**Calculated density and volume per atom for crystals that contain silicon**

The table below gives the density and volume per atom of 19 crystals that contain silicon, calculated with PBE+D3(BJ) in VASP. Mean atomic masses are derived from the formulas and are not outputs of the calculations.

| crystal | structure | density (g/cm³) | mean atomic mass (u) | volume per atom (Å³) |
|---|---|---|---|---|
| SiH8N2F6 | Fm-3m | 2.2 | 10.48 | 8.1 |
| CuSi12 | P-62m | 2.7 | 30.81 | 18.6 |
| Si3N4 | P6_3 | 3.2 | 20.04 | 10.4 |
| SiC | P6_3mc | 3.2 | 20.05 | 10.3 |
| ZnSiP2 | I-42d | 3.5 | 38.85 | 18.7 |
| Si2Br3 | P-3m1 | 3.5 | 59.18 | 28.4 |
| CdSiP2 | I-42d | 4.0 | 50.61 | 20.9 |
| YSi | Cmcm | 4.6 | 58.50 | 21.0 |
| VSi2 | P6_222 | 4.8 | 35.70 | 12.2 |
| NiSi2 | fluorite | 4.9 | 38.29 | 13.0 |
| ZrSiS | P4/nmm | 5.1 | 50.46 | 16.6 |
| FeSi2 | P4/mmm | 5.1 | 37.34 | 12.1 |
| CoSi2 | fluorite | 5.1 | 38.37 | 12.4 |
| NiSi | Pmmn | 6.4 | 43.39 | 11.3 |
| SrAuSi3 | I4mm | 6.5 | 73.77 | 18.9 |
| Ni2Si | Pnma | 7.6 | 48.49 | 10.6 |
| RhSi | Pnma | 8.1 | 65.50 | 13.5 |
| RuSi | CsCl type | 8.7 | 64.58 | 12.3 |
| Mo3Si | Pm-3n | 9.1 | 78.98 | 14.3 |

Crystals with a higher mean atomic mass tend to have a higher density as well. The trend does not hold for Si2Br3 and FeSi2. Although Si2Br3 has a higher mean atomic mass (59.18 u versus 37.34 u), its density is lower, at 3.5 g/cm³ compared with 5.1 g/cm³. Si2Br3 is the less dense of the two even though its atoms are heavier. The reason is that they take up more room, 28.4 Å³ per atom against 12.1 Å³ for FeSi2, and density is mean atomic mass over volume per atom. Among these crystals, Mo3Si has the highest density (9.1 g/cm³) and SiH8N2F6 the lowest (2.2 g/cm³).